# Outward shift of the neighbours, maximum shift of a host atom and defect formation energy for a set of yttrium vacancies

Below are calculated values of the outward shift of the neighbours, maximum shift of a host atom and defect formation energy for 12 yttrium vacancies. The method is PET-OMat-S, and the program is UPET.

| crystal | crystal structure | defect | mean outward shift of neighbours (Å) | max. shift of a host atom (Å) | defect formation energy (eV) |
|---|---|---|---|---|---|
| Y2Zr2O7 | Fd-3m | Y vacancy, cell of 43 atoms | 0.22 | 0.3 | 13.167 |
| YIn3N4 | Pm-3m | Y vacancy, cell of 31 atoms | 0.07 | 0.1 | 8.758 |
| YHSe | P-6m2 | Y vacancy, cell of 23 atoms | 0.14 | 0.1 | 8.176 |
| Y6AlInN8 | C2/m | Y vacancy (site 3 of 3), cell of 31 atoms | 0.17 | 0.3 | 7.886 |
| YNbC2 | R-3m | Y vacancy, cell of 27 atoms | 0.08 | 0.1 | 6.186 |
| Y2MgTe4 | P-6m2 | Y vacancy, cell of 27 atoms | -0.02 | 0.1 | 4.451 |
| YCo2Ge2 | I4/mmm | Y vacancy, cell of 24 atoms | 0.00 | 0.1 | 3.687 |
| Y4Sn3 | I-43d | Y vacancy, cell of 27 atoms | -0.06 | 0.3 | 2.759 |
| YAl3 | P6_3/mmc | Y vacancy, cell of 23 atoms | -0.15 | 0.2 | 1.205 |
| Y2Mg | R32 | Y vacancy (next to 6 Mg and 6 Y), cell of 23 atoms | 0.02 | 0.2 | 1.186 |
| YS | rock salt | Y vacancy, cell of 31 atoms | -0.01 | 0.0 | 1.128 |
| YB6 | Pm-3m | Y vacancy, cell of 27 atoms | 0.00 | 0.0 | -0.015 |

As a tendency, the defect formation energy is higher in crystals whose outward shift of the neighbours is larger. This does not hold for every pair. The Y vacancy in Y2Mg does not fit the pattern when set beside the Y vacancy in Y2MgTe4. Its outward shift of the neighbours is larger (0.02 Å against -0.02 Å). Its defect formation energy is lower (1.186 eV against 4.451 eV). The outward shift of the neighbours ranges from -0.15 Å for the Y vacancy in YAl3 to 0.22 Å for the Y vacancy in Y2Zr2O7. The defects are neutral. Their energies are for atoms exchanged with the pure elements.